Density and Poisson's ratio of elemental crystals

This table covers density and Poisson's ratio for 8 elemental crystals. The numbers come from calculations. They were run in SIESTA 5.4.2 with PW91.

```
crystal  structure  density (g/cm³)  Poisson's ratio
Co             fcc              9.0           0.3040
Mn             bcc              8.3           0.4057
Au             fcc             17.9           0.4220
Li             bcc              0.6           0.3585
Cu             fcc              8.9           0.3417
Nb             bcc              8.5           0.4395
In             bcc              6.8           0.4626
Pd             fcc             11.6           0.3805
```

The Poisson's ratio and the density show no clear relation in this table. Split the table into two groups. The 4 crystals that have the bcc structure have a mean Poisson's ratio of 0.4166. The rest average 0.3620.